**Crystals of space group P2/m: volume per atom and maximum zone-centre phonon frequency without LO shift**

The table below has 12 crystals of space group P2/m in it. The columns are volume per atom and maximum zone-centre phonon frequency without LO shift. None of it is measured. It all comes from PET-OMat-S runs in UPET.

```
crystal,volume per atom (Å³),"max. phonon at Γ, no LO shift (cm⁻¹)"
GeSnSb4Se8,25.951,192.38
Al5Co,14.683,395.22
CaLuScTe2Se2,29.713,232.83
Nd2Fe3Ru3Si4,15.626,427.68
HfTi2MoC4,10.749,727.01
TiTa2VSi4,16.254,397.18
Ti3Al6Ni2W,14.712,374.64
MnFeB8,7.199,901.04
CrAgSnS4,21.267,321.36
CoNiSe4,17.712,226.61
Sr3Mg3N4,18.661,692.45
Sn3Pb5Se8,29.208,134.84
```

For the volume per atom, the two ends are CaLuScTe2Se2 at 29.713 Å³ and MnFeB8 at 7.199 Å³. The maximum zone-centre phonon frequency without LO shift and the volume per atom mostly pull in opposite directions. The crystals with the higher maximum zone-centre phonon frequency without LO shift tend to have the smaller volume per atom.

The trend isn't perfect. Compare Sr3Mg3N4 with Ti3Al6Ni2W. Maximum zone-centre phonon frequency without LO shift: 692.45 cm⁻¹ and 374.64 cm⁻¹. Volume per atom: 18.661 Å³ and 14.712 Å³. So Sr3Mg3N4 has the higher maximum zone-centre phonon frequency without LO shift, but its volume per atom is larger. One more case is CaLuScTe2Se2 against GeSnSb4Se8. The maximum zone-centre phonon frequency without LO shift goes 232.83 cm⁻¹ for CaLuScTe2Se2 and 192.38 cm⁻¹ for GeSnSb4Se8. The volume per atom goes 29.713 Å³ for CaLuScTe2Se2 and 25.951 Å³ for GeSnSb4Se8. So CaLuScTe2Se2 has the higher maximum zone-centre phonon frequency without LO shift, but its volume per atom is larger. There are 4 crystals here that contain selenium. On average their volume per atom is 25.646 Å³, against 14.894 Å³ for the remaining ones.